Density, shear modulus and mean nearest-neighbour distance across crystals that contain carbon

This table covers 9 crystals that contain carbon. It shows density, shear modulus and mean nearest-neighbour distance. These were computed with PET-OMat-S, using UPET. Note on the mass column: it is taken from the formula, not from the calculations.

```
crystal             density (g/cm³)  shear modulus (GPa)  mean nearest-neighbour distance (Å)  mean atomic mass (u)
NbWMoC3 (P-6m2)                10.4                  203                                 2.21                    68
TiTaNbC3 (P-3m1)                9.0                  177                                 2.21                    60
Ta4Nb4P7C (Imm2)                8.8                  110                                 2.46                    83
TaNb2Cr3C6 (P-6)                7.5                  103                                 1.98                    50
Zr3Hf3C2N2 (R-3)                9.7                  103                                 2.27                    86
Si3GePb4C8 (I-4m2)              7.8                   92                                 2.03                    68
Ni6Cu2C (Fm-3m)                 8.6                   72                                 2.02                    55
Ni7CuC2 (P4/mmm)                7.9                   65                                 2.01                    50
Si6PbC (P1)                     4.2                   47                                 2.18                    48
```

As a rule, a higher shear modulus comes with a higher density. The rule is not strict. Compare TaNb2Cr3C6 with Ni6Cu2C. TaNb2Cr3C6 has the higher shear modulus: 103 GPa against 72 GPa. Its density is lower, though: 7.5 g/cm³ against 8.6 g/cm³.